## Table of effective electron mass and mean nearest-neighbour distance for crystals of four elements

For 7 crystals of four elements, the effective electron mass and mean nearest-neighbour distance given below were calculated with r2SCAN using VASP. The mean atomic mass is not a calculated result but follows from the chemical formula.

```
crystal            electron mass (mₑ)  mean nearest-neighbour distance (Å)  mean atomic mass (u)
AlGa3In2As6 (Cm)                  0.1                                 2.48                  76.3
Zn4TeSe2S (Cm)                    0.1                                 2.42                  72.4
Y2BeP2S (P-6m2)                   0.6                                 2.39                  46.8
Sr2RuBiO6 (Fm-3m)                 1.7                                 2.18                  58.1
HfTiSn2O6 (Fm-3m)                 0.3                                 2.14                  56.0
Sc2AlAg3O6 (C2/m)                 0.6                                 2.00                  44.7
Al3In3WO12 (R3)                   0.4                                 1.92                  42.2
```

- Of the crystals listed, AlGa3In2As6 has the largest mean nearest-neighbour distance (2.48 Å) and Al3In3WO12 the smallest mean nearest-neighbour distance (1.92 Å).
- The mean nearest-neighbour distance broadly follows the mean atomic mass: crystals whose mean atomic mass is higher mostly have a larger mean nearest-neighbour distance.
- Sr2RuBiO6 departs from this: its mean atomic mass is higher than that of Y2BeP2S (58.1 u against 46.8 u), yet its mean nearest-neighbour distance is smaller (2.18 Å against 2.39 Å).